# Table of defect formation energy and maximum gap near the Fermi level for oxygen vacancies

Calculations with PBE, carried out in Quantum ESPRESSO 7.5, gave the defect formation energy and maximum gap near the Fermi level of 6 oxygen vacancies shown in the table.

| crystal | crystal structure | defect | defect formation energy (eV) | max. gap near the Fermi level (eV) |
|---|---|---|---|---|
| LiCuO | C2/m | O vacancy (next to 3 Cu and 1 Li), cell of 23 atoms | 3.15 | 1.5 |
| HfTiO4 | C2/m | O vacancy (site 1 of 4), cell of 35 atoms | 6.10 | 2.6 |
| Al2GaInO6 | Cm | O vacancy (next to 2 Al and 1 Ga), cell of 29 atoms | 4.58 | 2.0 |
| MgZnO2 | Pmc2_1 | O vacancy (site 1 of 2), cell of 31 atoms | 4.64 | 2.2 |
| Y2TaNbO8 | P2 | O vacancy (site 2 of 4), cell of 23 atoms | 6.23 | 2.8 |
| La3YO6 | P3m1 | O vacancy (site 3 of 6), cell of 29 atoms | 6.01 | 2.8 |

A tendency was seen for the defect formation energy to be higher in crystals with a larger maximum gap near the Fermi level. For the O vacancy in La3YO6 and the O vacancy in HfTiO4, the relation was reversed: the O vacancy in La3YO6 had the larger maximum gap near the Fermi level (2.8 eV, compared with 2.6 eV), yet its defect formation energy (6.01 eV) was lower than that of the O vacancy in HfTiO4 (6.10 eV). Only neutral defects were considered, with energies referenced to exchange of atoms with the pure elements.